We report the net spin moments per atom of 12 crystals that contain cobalt, calculated at the LDA level with CP2K. Structural relaxation was carried out beforehand at the PBEsol level. The mean atomic mass is not a calculated quantity but follows directly from the chemical formula.

| crystal | structure | net moment per atom (μB) | mean atomic mass (u) |
|---|---|---|---|
| Co4Mo4SiGe3 | P-43m | 0.237 | 72.13 |
| Co7Cu2Ag3 | P3m1 | 0.000 | 71.94 |
| Co4GeSn | P-6m2 | 0.000 | 71.18 |
| CoCu | CsCl type | 0.771 | 61.24 |
| CoNi | Imma | 1.157 | 58.81 |
| Fe3Co3Si2 | R3m | 1.325 | 50.06 |
| VCo3N | P4/mmm | 0.597 | 48.35 |
| CoSi | CsCl type | 0.272 | 43.51 |
| CoNi3B2 | Fmm2 | 0.146 | 42.77 |
| Fe3CoB4 | C222_1 | 0.540 | 33.71 |
| Fe6CoNiB8 | C2 | 0.479 | 33.70 |
| Cr2CoO4 | spinel | 0.000 | 32.42 |

No clear relationship between the net spin moment per atom and the mean atomic mass emerges from this table. The 3 crystals that contain iron have a mean net spin moment per atom of 0.781 μB, compared with 0.353 μB for the remainder.